# Table of computed band gap, volume per atom and effective electron mass for crystals that contain chlorine

The table lists the band gap, volume per atom and effective electron mass of 13 crystals that contain chlorine. We calculate all values with r2SCAN in VASP.

```
crystal               band gap (eV)  volume per atom (Å³)  electron mass (mₑ)
Cs2Pb2Br5Cl (I4/mmm)            2.1                  40.9                0.23
CsAg2IBrCl (Pmmn)               2.7                  35.9                0.38
CsKCl2 (Cmcm)                   5.2                  35.9                0.46
CsInCl2 (Cmcm)                  1.7                  35.7                0.78
CsAg2Br2Cl (Ama2)               2.6                  33.4                0.40
CsCdBr2Cl (P4/mmm)              1.6                  32.4                0.21
CaBrCl (P2/m)                   5.4                  31.0                0.72
Cs2NaYCl6 (Fm-3m)               5.7                  30.8                1.45
K2GeSnCl6 (Pm)                  3.4                  30.1                1.71
Cs2InAgCl6 (Fm-3m)              1.6                  29.0                0.30
NaAgCl2 (P3m1)                  2.6                  21.6                0.43
KClO3 (Pnma)                    6.2                  16.9                2.77
CaHClO (P6_3mc)                 6.1                  15.9                0.42
```

We split the table into the 8 crystals that contain caesium and the others. Their mean band gap is 2.9 eV and 4.7 eV, respectively. A larger effective electron mass mostly goes with a larger band gap in this set. CsInCl2 and CsAg2IBrCl illustrate a departure: the effective electron mass is 0.78 mₑ for CsInCl2 and 0.38 mₑ for CsAg2IBrCl, but the band gap of CsInCl2 (1.7 eV) is smaller than that of CsAg2IBrCl (2.7 eV). K2GeSnCl6 and CaHClO form another exception. K2GeSnCl6 has the larger effective electron mass (1.71 mₑ versus 0.42 mₑ), yet its band gap is smaller (3.4 eV versus 6.1 eV).